**Calculated minimum direct gaps of crystals that contain bromine**

For 7 crystals that contain bromine, the minimum direct gaps were calculated with HSE06@PBE, using GPAW. The results are given in the following table. These calculations were performed on structures relaxed in advance with PBEsol. The mean atomic mass given in the table was not a result of the calculations but followed directly from the chemical formula.

```
crystal,structure,mean atomic mass (u),minimum direct gap (eV)
Li4BrCl3,C2/m,26.8,6.84
K2BrCl,P4/mmm,48.4,5.98
Rb2PtBr6,Fm-3m,93.9,2.16
PbSbS2Br,C2/m,94.6,2.01
RbTlBr4,P2_1/c,101.6,2.01
Cs2Ge2Br3Cl3,P-4m2,75.7,0.98
Rb3Ge3I6Br2Cl,Cm,95.4,0.95
```

A tendency was apparent for the mean atomic mass to be lower in crystals whose minimum direct gap was larger. This did not hold for PbSbS2Br and Cs2Ge2Br3Cl3. The minimum direct gap of PbSbS2Br, 2.01 eV, exceeded that of Cs2Ge2Br3Cl3, 0.98 eV, but the mean atomic mass of PbSbS2Br was higher, at 94.6 u against 75.7 u. Of the crystals in the table, Li4BrCl3 had the largest minimum direct gap, at 6.84 eV, and Rb3Ge3I6Br2Cl the smallest, at 0.95 eV.